Antimony-doped crystals compared by substitution energy, distance to the site's neighbours and change in volume per atom

This table covers 7 antimony-doped crystals. Its columns give the substitution energy, distance to the site's neighbours and change in volume per atom, computed with PBE+D3(BJ) using Quantum ESPRESSO.

| crystal | crystal structure | defect | substitution energy (eV) | mean distance to neighbours (Å) | change in volume (%) |
|---|---|---|---|---|---|
| In4Te2SeS | P3m1 | Sb-doped, cell of 32 atoms | 1.596 | 2.79 | 1.90 |
| In2SeS | Pm | Sb-doped, cell of 32 atoms | 2.013 | 2.78 | 1.68 |
| Ga4Te2SeS | P3m1 | Sb-doped, cell of 32 atoms | 1.502 | 2.62 | 1.23 |
| Sn2SeS3 | P3m1 | Sb-doped, cell of 24 atoms | 1.488 | 2.95 | 0.74 |
| GaInSe2 | R3m | Sb-doped, cell of 28 atoms | 1.911 | 2.76 | 0.74 |
| Se | P3_121 | Sb-doped, cell of 27 atoms | 0.033 | 2.66 | -0.45 |
| SnO | P4/nmm | Sb-doped, cell of 32 atoms | 1.054 | 2.13 | -2.03 |

Now compare the change in volume per atom with the substitution energy. Crystals whose change in volume per atom is larger mostly have a higher substitution energy too. This is a tendency, not a strict rule. Not every pair follows this. For Sb-doped Ga4Te2SeS, the change in volume per atom is 1.23 %, above the 0.74 % of Sb-doped GaInSe2. But the substitution energy of Sb-doped Ga4Te2SeS is 1.502 eV, which is lower than the 1.911 eV of Sb-doped GaInSe2. All defects are taken as neutral. The energies refer to atoms exchanged with the pure elements.